## The density and mean nearest-neighbour distance of crystals that contain titanium

Calculations with PBEsol in VASP provide the density and mean nearest-neighbour distance of the 13 crystals that contain titanium gathered in the table below. Unlike the other columns, the mean atomic mass requires no calculation of this kind, since it is fixed by the formula alone.

| crystal | density (g/cm³) | mean nearest-neighbour distance (Å) | mean atomic mass (u) |
|---|---|---|---|
| Hf3Ti2N5 (Immm) | 10.992 | 2.164 | 70.1 |
| HfTiW2Si4 (Pm) | 9.863 | 2.535 | 88.3 |
| Ti3Co7Mo3 (R3m) | 8.781 | 2.437 | 64.9 |
| LaTi2BiO6 (R32) | 7.472 | 2.080 | 54.0 |
| Sr2TiMoTe6 (P-3m1) | 6.235 | 2.905 | 108.5 |
| TiAs (NiAs type) | 5.954 | 2.578 | 61.4 |
| SrMgHfTiO6 (F-43m) | 5.818 | 2.113 | 43.4 |
| Zr3TiO8 (Pmm2) | 5.755 | 2.002 | 37.5 |
| BaCaTiNbO6 (Pmmm) | 5.468 | 2.146 | 41.4 |
| Ti4AlN5 (R-3m) | 5.242 | 2.066 | 28.8 |
| KCeTiO4 (P4/nmm) | 5.043 | 2.077 | 41.6 |
| Zr2HfTiS8 (Pmm2) | 4.893 | 2.565 | 55.4 |
| Ti2Al9W (P4/mmm) | 4.731 | 2.757 | 43.5 |

A tendency can be seen between the two properties, in that a higher mean atomic mass usually comes with a larger mean nearest-neighbour distance. Compare Hf3Ti2N5 and Ti2Al9W. Although the mean atomic mass of Hf3Ti2N5 is higher (70.1 u against 43.5 u), its mean nearest-neighbour distance (2.164 Å) is smaller than the 2.757 Å of Ti2Al9W. A similar mean atomic mass does not imply a similar mean nearest-neighbour distance, as SrMgHfTiO6 and Ti2Al9W show: their mean atomic masses of 43.4 u and 43.5 u nearly coincide, while their mean nearest-neighbour distances are 2.113 Å and 2.757 Å. These results do not establish that each crystal can be made, since calculations of this kind cannot show that. Some of the crystals exist only on paper.